The table gives the minimum direct gaps calculated for 7 crystals that contain hafnium. The calculations were performed with VASP 6.6.1 at the PBEsol level. The mean atomic mass is included for reference and is derived from the chemical formula rather than from the calculations.

```
crystal,structure,minimum direct gap (eV),mean atomic mass (u)
RbHfAgTe3,P2_1/m,0.2,125.77
HfTiCo2Sb2,R3m,1.1,97.96
Ba3Hf2PbO9,P4/mmm,1.4,74.68
HfSi2GeO8,Pm,1.9,36.27
HfSi2SnO8,Cmmm,2.8,40.11
KLaHfSnO6,F-43m,3.1,57.12
Zr3HfO8,R-3m,3.7,48.35
```

On the whole, crystals with a higher mean atomic mass are found to have a smaller minimum direct gap. Contrary to this tendency, KLaHfSnO6 has a higher mean atomic mass than HfSi2GeO8 (57.12 u against 36.27 u), while its minimum direct gap is larger (3.1 eV against 1.9 eV). The largest minimum direct gap in the table is found for Zr3HfO8 (3.7 eV), and the smallest for RbHfAgTe3 (0.2 eV).